For 11 point defects in crystals that contain oxygen, we collect here the gap between filled and empty levels and maximum atomic spin moment as obtained from PBEsol calculations carried out in CP2K. The structures used here had previously been relaxed with PBE.

```
crystal    crystal structure                             defect  gap between filled and empty levels (eV)  max. spin moment of an atom (μB)
HfSiO4                 F-43m         Ga-doped, cell of 24 atoms                                     0.000                              0.13
CaCu2O2             I4_1/amd                            12.5% N                                     0.000                              0.21
Mg2GeSnO6                 R3          B-doped, cell of 40 atoms                                     0.000                              0.29
ZrHfO4                  C2/m                             25% Sb                                     0.193                              0.48
LaYNb2O8                  C2  Nb interstitial, cell of 25 atoms                                     0.103                              0.48
NbAlPb2O6               Pmm2                            16.7% N                                     0.000                              0.70
Ba2ZrTiO6              Fm-3m                            8.33% N                                     0.000                              0.80
HfSnO4              I4_1/amd          V-doped, cell of 24 atoms                                     0.212                              1.09
TaNbO5                  Pmm2   O interstitial, cell of 29 atoms                                     1.023                              1.51
ZnCr2O4             I4_1/amd          H-doped, cell of 28 atoms                                     0.215                              3.33
Cr2SiO4                 Fddd          B-doped, cell of 28 atoms                                     0.549                              3.93
```

A similar gap between filled and empty levels does not guarantee a similar maximum atomic spin moment. For V-doped HfSnO4 and H-doped ZnCr2O4, the gaps between filled and empty levels are 0.212 eV and 0.215 eV, while the maximum atomic spin moments are 1.09 μB and 3.33 μB. A larger gap between filled and empty levels generally goes along with a larger maximum atomic spin moment in this set. An example of an exception is provided by ZrHfO4 with 25% Sb and Ba2ZrTiO6 with 8.33% N. The gap between filled and empty levels is larger for ZrHfO4 with 25% Sb (0.193 eV) than for Ba2ZrTiO6 with 8.33% N (0.000 eV), but the maximum atomic spin moment is smaller for ZrHfO4 with 25% Sb, at 0.48 μB against 0.80 μB.